The table below lists the density of states near the Fermi level, formation energy and density of 11 crystals of space group Cmmm that contain tungsten, calculated with r2SCAN in VASP.

```
crystal  DOS within 0.2 eV of the Fermi level (states/eV per atom)  formation energy (eV/atom)  density (g/cm³)
TiAl6W                                                        0.21                       -0.34            5.415
NbWSi4                                                        0.24                       -0.37            7.704
WMoSi4                                                        0.07                       -0.38            8.095
InWO4                                                         0.18                       -2.01            8.280
HfWSi4                                                        0.30                       -0.25            9.004
TiW                                                           1.30                        0.00           11.989
TaW4Mo3                                                       0.41                       -0.04           15.532
NbW3                                                          0.37                       -0.05           16.337
Ta2NbW3                                                       0.74                       -0.05           16.562
NbW5                                                          0.38                       -0.03           17.250
AlW7                                                          0.41                        0.00           17.257
```

The formation energy and the density tend to rise together: where the formation energy is higher, the density is usually higher too. The trend does not hold for every pair. TiAl6W has the higher formation energy (-0.34 eV/atom against -2.01 eV/atom), yet its density is lower than that of InWO4 (5.415 g/cm³ against 8.280 g/cm³). The highest density in the table belongs to AlW7, with 17.257 g/cm³. The lowest belongs to TiAl6W, with 5.415 g/cm³.